PBEsol calculations performed in VASP provide the density, band gap and effective hole mass of the 8 crystals that contain oxygen collected here.

<table>
<tr><th>crystal</th><th>density (g/cm³)</th><th>band gap (eV)</th><th>hole mass (mₑ)</th></tr>
<tr><td>TaNbH2O6 (R3)</td><td>6.932</td><td>2.241</td><td>0.9</td></tr>
<tr><td>Sr3HfTi2O9 (Cmmm)</td><td>6.042</td><td>2.158</td><td>1.2</td></tr>
<tr><td>SiGeSn2O8 (P3)</td><td>3.252</td><td>2.670</td><td>3.3</td></tr>
<tr><td>CaLi2SiO4 (P3_121)</td><td>2.857</td><td>4.821</td><td>3.9</td></tr>
<tr><td>LaMgScO4 (P4/nmm)</td><td>5.354</td><td>2.129</td><td>2.0</td></tr>
<tr><td>NaScZr2O6 (Pmm2)</td><td>4.167</td><td>2.939</td><td>1.9</td></tr>
<tr><td>HfTi2Pb3O9 (Cmm2)</td><td>8.832</td><td>2.060</td><td>0.5</td></tr>
<tr><td>Ti2GeSnO6 (P4/mmm)</td><td>5.484</td><td>1.308</td><td>0.4</td></tr>
</table>

The highest density in the table belongs to HfTi2Pb3O9 (8.832 g/cm³), the lowest density to CaLi2SiO4 (2.857 g/cm³). Effective hole mass and density are negatively correlated in this set: crystals whose effective hole mass is larger mostly have a lower density. The trend does not hold for TaNbH2O6 and Ti2GeSnO6. Although the effective hole mass of TaNbH2O6, 0.9 mₑ, is larger than that of Ti2GeSnO6, 0.4 mₑ, the density of TaNbH2O6 (6.932 g/cm³) is higher than that of Ti2GeSnO6 (5.484 g/cm³). Separating the 3 crystals that contain titanium from the others gives mean densities of 6.786 g/cm³ and 4.512 g/cm³, respectively.